Here we compare 12 films that contain magnesium by their band gap, ionisation energy and electron affinity. Every value comes from an LDA calculation in CP2K. Before these calculations, r2SCAN relaxes the crystal structures.

```
crystal          crystal structure    film  band gap (eV)  ionisation energy (eV)  electron affinity (eV)
MgO(110)                 rock salt  14.9 Å           2.03                    4.92                     2.9
MgZnO2(010)                     Cm   4.9 Å           2.00                    5.85                     3.8
MgSnAs2(110)                 I-42d   4.3 Å           1.27                    5.57                     4.3
MgZn2Se3(11-20)               P3m1   6.1 Å           2.06                    5.84                     3.8
NaMgF3(001)                   Pnma   8.0 Å           5.59                    8.33                     2.7
MgTe(11-20)               wurtzite   9.1 Å           2.58                    6.19                     3.6
MgTiO3(0001)                   R-3   4.6 Å           3.36                    5.16                     1.8
MgZn2Te3(11-20)               P3m1   6.5 Å           1.81                    5.54                     3.7
MgCdS2(11-20)                  R3m   6.1 Å           2.19                    6.12                     3.9
Mg3Se2S(10-10)               P-3m1  13.1 Å           0.58                    4.59                     4.0
Mg2Ge(111)            antifluorite   3.7 Å           0.59                    3.68                     3.1
MgS2(11-20)                   R-3m   5.9 Å           0.77                    4.79                     4.0
```

Where the band gap is larger, the ionisation energy tends to be higher too. With a band gap of 3.36 eV, MgTiO3(0001) outranks MgZnO2(010) at 2.00 eV. Its ionisation energy, however, comes out lower: 5.16 eV for MgTiO3(0001) against 5.85 eV for MgZnO2(010). The highest ionisation energy belongs to NaMgF3(001) (8.33 eV) and the lowest to Mg2Ge(111) (3.68 eV).